# Fermi velocity and density for a set of crystals of four elements

We calculated the Fermi velocity and density of 6 crystals of four elements with PBEsol, using Quantum ESPRESSO. The results are collected in the table. Unlike the other columns, the mean atomic mass is taken from the formula, not from the calculations.

| crystal | mean Fermi velocity (×10⁵ m/s) | density (g/cm³) | mean atomic mass (u) |
|---|---|---|---|
| CrCoAsP (P3m1) | 2.8 | 7.06 | 54.21 |
| NiCuBC (Amm2) | 3.4 | 7.24 | 36.27 |
| LiMgAuSn (F-43m) | 8.1 | 8.02 | 86.73 |
| AlWCN (P3m1) | 4.0 | 8.38 | 59.21 |
| TiCoCuPt (Pmmm) | 3.5 | 11.98 | 91.36 |
| TaWCO (P3m1) | 2.1 | 13.09 | 98.20 |

In most cases, the crystals with a higher mean atomic mass are also those with a higher density. One exception is CrCoAsP. Its mean atomic mass is higher than that of NiCuBC (54.21 u against 36.27 u), and still its density, at 7.06 g/cm³, is lower than that of NiCuBC, at 7.24 g/cm³. Mean atomic mass in u, divided by volume per atom in Å³, and multiplied by 1.6605, gives the density in g/cm³. Of the crystals in the table, TaWCO has the highest density (13.09 g/cm³) and CrCoAsP the lowest (7.06 g/cm³).